# Computed density and formation energy for crystals that contain phosphorus

What follows is a table of 18 crystals that contain phosphorus with their density and formation energy, each value calculated with r2SCAN+D3(BJ) in GPAW.

| crystal | structure | density (g/cm³) | formation energy (eV/atom) |
|---|---|---|---|
| AlGa2BP3N | Pm | 3.78 | -0.47 |
| B4PN3 | R-3m | 2.18 | -0.80 |
| GePbP2 | P3m1 | 5.21 | 0.07 |
| GaAlP2 | P-4m2 | 3.24 | -0.62 |
| AlBPN | P-6m2 | 2.33 | -0.56 |
| Ga3BP3N | Amm2 | 4.32 | -0.38 |
| PCl3 | P6_3 | 2.01 | -0.83 |
| GaBP2 | P-4m2 | 3.78 | -0.26 |
| AlPTe4 | I222 | 4.64 | -0.07 |
| Zn2PCl | P-6m2 | 4.13 | -0.40 |
| SiP2C | Pmn2_1 | 2.89 | 0.38 |
| Al4As3P | I-42m | 3.43 | -0.64 |
| Al3GaAs2P2 | P3m1 | 3.51 | -0.61 |
| Zn2PCl | P3m1 | 3.75 | -0.57 |
| Ga3As2P | I-4m2 | 4.95 | -0.46 |
| TaBiP2Cl2 | P-6m2 | 6.88 | 0.06 |
| Al3AsP2 | P3m1 | 2.86 | -0.68 |
| In2AsP | P3m1 | 5.24 | -0.36 |

The highest density belongs to TaBiP2Cl2 and the lowest density belongs to PCl3, with values of 6.88 g/cm³ and 2.01 g/cm³. The formation energy and the density broadly go together here, so that a higher formation energy usually comes with a higher density. Not every pair fits, though. SiP2C has a formation energy of 0.38 eV/atom and Ga3As2P one of -0.46 eV/atom, so SiP2C is the one with the higher formation energy, and still its density of 2.89 g/cm³ is lower than the 4.95 g/cm³ of Ga3As2P.